Table of band gap, effective electron mass and volume per atom for crystals of space group R3

The following band gap, effective electron mass and volume per atom of 8 crystals of space group R3 come from calculations I ran in VASP with PBEsol.

| crystal | band gap (eV) | electron mass (mₑ) | volume per atom (Å³) |
|---|---|---|---|
| Cd6TeSe5 | 0.484 | 0.05 | 29.17 |
| Y2GaN3 | 1.578 | 0.32 | 15.19 |
| Mg2Ge2N3Cl3 | 1.835 | 0.38 | 15.06 |
| LaScIn2O6 | 2.590 | 0.34 | 13.28 |
| NaLi3Nb4O12 | 3.274 | 1.33 | 10.94 |
| LaAlGa2O6 | 3.012 | 0.32 | 10.79 |
| ZrZn2SiO6 | 3.471 | 0.39 | 10.05 |
| LuAl2GaO6 | 3.888 | 0.36 | 9.88 |

The effective electron mass ranges from 0.05 mₑ for Cd6TeSe5 to 1.33 mₑ for NaLi3Nb4O12. I see a general tendency for effective electron mass and band gap to increase together. The tendency does not hold for Mg2Ge2N3Cl3 and LaAlGa2O6. Although Mg2Ge2N3Cl3 has the larger effective electron mass, 0.38 mₑ compared with 0.32 mₑ, its band gap of 1.835 eV is smaller than the 3.012 eV of LaAlGa2O6. NaLi3Nb4O12 and LuAl2GaO6 likewise go against the tendency. Although NaLi3Nb4O12 has the larger effective electron mass of the two, at 1.33 mₑ versus 0.36 mₑ for LuAl2GaO6, its band gap of 3.274 eV is smaller than that of LuAl2GaO6, which is 3.888 eV.